For 12 crystals of two elements, band gaps were calculated with VASP at the PBEsol level, and the results are collected below. These results rest on structures relaxed earlier with PBE+D3(BJ). Unlike the other columns, the mean atomic mass comes from the formula and not from the calculations.

```
crystal  structure  mean atomic mass (u)  band gap (eV)
Bi2Te3        R-3m                 160.2          0.186
CdI2         P-3m1                 122.1          2.075
WSe3        P4/ncc                 105.2          0.253
WS2       P6_3/mmc                  82.7          0.846
TaS2           R3m                  81.7          0.000
InS       P6_3/mmc                  73.4          0.723
VSe2     CdI2 type                  69.6          0.000
MoN         P6_3mc                  55.0          0.000
MoN         I4/mmm                  55.0          0.000
MoS2      P6_3/mmc                  53.4          0.731
GeP           C2/m                  51.8          0.268
ZnCl2         Ibam                  45.4          4.011
```

As far as this table goes, knowing the band gap says little about the mean atomic mass.